# Young's modulus and minimum optical phonon frequency of crystals that contain gallium

For this exercise I calculated the Young's modulus and minimum optical phonon frequency of 11 crystals that contain gallium with PET-MAD-S 1.6, running UPET, and collected the results in the table below.

| crystal | structure | Young's modulus (GPa) | min. optical phonon at Γ (cm⁻¹) |
|---|---|---|---|
| ZnGa8Pt | C222 | 43.88 | 18.07 |
| Al3GaInSb5 | R3m | 64.14 | 30.83 |
| GaIn2SbAs2 | I-4m2 | 69.38 | 44.81 |
| AlGa3Sb3P | Cm | 81.23 | 50.25 |
| GaInAsP | P3m1 | 86.87 | 59.54 |
| Y4GaSb | R-3m | 43.42 | 63.19 |
| GaInP2 | P3m1 | 97.09 | 66.22 |
| Al2GaSb2As | Imm2 | 79.11 | 67.32 |
| Al3Ga2As2P3 | Imm2 | 111.40 | 80.35 |
| Y5GaN6 | P3m1 | 136.53 | 94.40 |
| Al2Ga3InN6 | Cm | 261.69 | 113.34 |

The highest Young's modulus in the table belongs to Al2Ga3InN6 (261.69 GPa), the lowest to Y4GaSb (43.42 GPa). I see a tendency for minimum optical phonon frequency and Young's modulus to go up together, with some exceptions. Among the exceptions I count Y4GaSb and GaIn2SbAs2. Here the crystal with the higher minimum optical phonon frequency, Y4GaSb (63.19 cm⁻¹ against 44.81 cm⁻¹), has the lower Young's modulus (43.42 GPa against 69.38 GPa). Averaged over the 5 crystals that contain antimony, the Young's modulus is 67.46 GPa, against 122.91 GPa for the rest.